For 8 crystals of space group P2_1/m, the minimum optical phonon frequency and Poisson's ratio given here were computed with MACE-MPA-0+D3(BJ), using MACE.

```
crystal    min. optical phonon at Γ (cm⁻¹)  Poisson's ratio
LuYO3                                88.89             0.35
Lu2Si2O7                             83.61             0.26
Ge2SnN4                              75.10             0.37
La2Si2O7                             55.55             0.31
LaLuS3                               55.15             0.30
BiSbTe2Se                            44.89             0.28
CuSO3                              -399.29             0.27
AgSO3                              -443.88             0.35
```

Within this table there is no discernible connection between the Poisson's ratio and the minimum optical phonon frequency. Of the crystals in the table, Ge2SnN4 has the highest Poisson's ratio, at 0.37, and Lu2Si2O7 has the lowest, at 0.26.

Some frequencies in the table are listed with a negative sign. These are imaginary frequencies, and their presence means that the structure is not stable as given.